**Crystals of space group Cm, calculated band gaps**

Calculated values (HSE06@PBE, GPAW 26.7.0) of the band gaps are listed for 18 crystals of space group Cm. The crystal structures were relaxed beforehand with LDA. Unlike the other columns, the mean atomic mass is not a result of the calculations but of the formula.

```
crystal	band gap (eV)	mean atomic mass (u)
GaAlSb2	0.93	85.1
Cs2Cd2Sb2SeS5	1.84	81.1
AlGa4As5	1.66	68.0
Ta2O5	5.06	63.1
AlGa2In3P6	1.97	58.1
Al2Ga3As2P3	2.10	50.6
Y3Al2In3N8	2.65	48.6
Ga2Cd3SiO8	2.27	45.2
Zn5CdO6	2.04	44.6
NaLaZr2O6	5.41	44.0
Al2Ga3InN6	3.25	38.5
Y2ZrSiO7	6.43	37.2
Al2GaInO6	4.49	33.5
Mg2Zn3O5	3.48	32.5
MgZnO2	3.87	30.4
SiGeN2O	5.34	28.9
Mg5CdO6	3.51	27.5
Na4SiGeO6	5.37	24.1
```

Band gap: maximum 6.43 eV (Y2ZrSiO7), minimum 0.93 eV (GaAlSb2). In most cases, the crystal with the larger band gap has the lower mean atomic mass. Counterexample: NaLaZr2O6 and Mg5CdO6. Band gap: 5.41 eV and 3.51 eV. Mean atomic mass: 44.0 u and 27.5 u. So NaLaZr2O6 has the larger band gap and yet the higher mean atomic mass. The tendency fails for Ta2O5 and Zn5CdO6 too: with 5.06 eV against 2.04 eV, Ta2O5 has the larger band gap, but with 63.1 u against 44.6 u, its mean atomic mass is higher than that of Zn5CdO6.